**Computed elastic constant C44 and elastic constant C33 for crystals of space group P3m1**

The elastic constant C44 and elastic constant C33 shown here for 11 crystals of space group P3m1 come from PET-OMat-S calculations run in UPET.

| crystal | C44 (GPa) | C33 (GPa) |
|---|---|---|
| Li18Si3Sn5 | 18 | 98.69 |
| ZnCuS2 | 18 | 135.74 |
| Co5Ag6Ir | 29 | 198.78 |
| Ga5InAs6 | 30 | 117.85 |
| Y2AlInN4 | 31 | 162.84 |
| Al6AsP5 | 38 | 163.37 |
| AlInNi2Cu2 | 51 | 214.37 |
| TiAl3Co | 61 | 219.35 |
| Ti2Fe8WMo | 67 | 268.90 |
| Si2C | 74 | 324.90 |
| Co4NiRh | 87 | 366.78 |

Crystals with a higher elastic constant C44 tend to have a higher elastic constant C33 as well. Not every pair fits. The elastic constant C44 of Y2AlInN4 is higher than that of Co5Ag6Ir (31 GPa against 29 GPa), and still the elastic constant C33 of Y2AlInN4 is lower (162.84 GPa against 198.78 GPa). At 366.78 GPa, the elastic constant C33 of Co4NiRh is the highest elastic constant C33 here. The lowest elastic constant C33 is that of Li18Si3Sn5, at 98.69 GPa. The mean elastic constant C33 is 261.64 GPa across the 3 crystals that contain cobalt, compared with 185.83 GPa across the others.